**Calculated volume per atom and minimum direct gap of crystals that contain gallium**

For 7 crystals that contain gallium, the table lists volume per atom and minimum direct gap. These are calculated values, obtained with revTPSS in VASP 6.6.1. The mean atomic mass isn't a calculated result, of course: it follows directly from the formula.

| crystal | structure | mean atomic mass (u) | volume per atom (Å³) | minimum direct gap (eV) |
|---|---|---|---|---|
| GaB3P4 | P-43m | 28.3 | 13.622 | 0.348 |
| GaB3As4 | Pmm2 | 50.2 | 15.678 | 0.405 |
| Y2GaInS6 | P-6m2 | 55.5 | 23.875 | 0.584 |
| GaN | zinc blende | 41.9 | 11.510 | 1.533 |
| MgGaInO4 | R3m | 39.0 | 11.851 | 2.187 |
| Ga3In3WO12 | R3 | 48.9 | 11.498 | 2.289 |
| GaAlN2 | P-4m2 | 31.2 | 11.012 | 2.676 |

The minimum direct gap is largest for GaAlN2, at 2.676 eV, and smallest for GaB3P4, at 0.348 eV. Broadly, the larger the minimum direct gap, the smaller the volume per atom, though the rule is not strict. Y2GaInS6 has a larger minimum direct gap than GaB3P4 (0.584 eV against 0.348 eV), but its volume per atom, 23.875 Å³, is larger than that of GaB3P4, 13.622 Å³. Bear in mind that these calculations say nothing about whether every one of these crystals can be made. Some are known only as predictions.